### Elastic constant C11, elastic constant C13, shear modulus and bulk modulus across a set of crystals that contain tin

Here we look at 15 crystals that contain tin. For each one, the elastic constant C11, elastic constant C13, shear modulus and bulk modulus were computed with PBEsol, using the unnamed plane-wave code, and the results are collected in the table.

```
crystal,structure,C11 (GPa),C13 (GPa),shear modulus (GPa),bulk modulus (GPa)
Cu2SiSnP4,I-4,102.90,80,20.9,92.1
Be2GeSnAs4,I-4,115.97,47,47.2,70.8
LaScSn,I4/mmm,86.02,37,21.4,59.3
Zr2AuRhSn2,R3m,216.04,89,60.6,133.0
Sn3SeS2,P-3m1,98.47,48,30.5,58.6
GeSn2Se2S,P3m1,98.62,35,27.5,48.6
Sn3N4,P31c,179.31,85,44.1,118.6
MgSn2As2,R-3m,99.97,36,29.0,54.2
SnPbSeS,R3m,97.72,44,32.2,57.1
MgTiZnSnO6,R3,290.79,85,60.8,154.0
Si3Ge2Sn3,R3m,113.57,30,37.0,61.9
Ba2SnPbO6,P4/mmm,253.25,66,79.8,128.1
NiAuSn,I4/mmm,166.24,110,28.9,129.8
InNiSn,I4/mmm,140.75,50,41.3,87.5
Sr2MnSnO6,P-3m1,129.56,19,28.8,71.5
```

Scanning the elastic constant C11 column, you will find the largest value for MgTiZnSnO6, at 290.79 GPa, and the smallest for LaScSn, at 86.02 GPa. Sort the rows by bulk modulus and the elastic constant C11 mostly climbs along with it, so a higher bulk modulus usually means a higher elastic constant C11. The trend breaks for LaScSn and GeSn2Se2S: LaScSn has a higher bulk modulus (59.3 GPa, against 48.6 GPa for GeSn2Se2S), but the elastic constant C11 of LaScSn is lower, at 86.02 GPa against 98.62 GPa. Judging by bulk modulus alone, you might expect the trend to hold for Cu2SiSnP4 and Be2GeSnAs4, since Cu2SiSnP4 has the higher bulk modulus (92.1 GPa against 70.8 GPa). It does not hold here either: the elastic constant C11 of Cu2SiSnP4, 102.90 GPa, is lower than the 115.97 GPa found for Be2GeSnAs4. Ba2SnPbO6 and NiAuSn have nearly the same bulk modulus, 128.1 GPa and 129.8 GPa, but clearly different elastic constant C11: 253.25 GPa against 166.24 GPa. A mean elastic constant C11 of 224.53 GPa for the 3 crystals that contain oxygen stands against 126.30 GPa for all the others.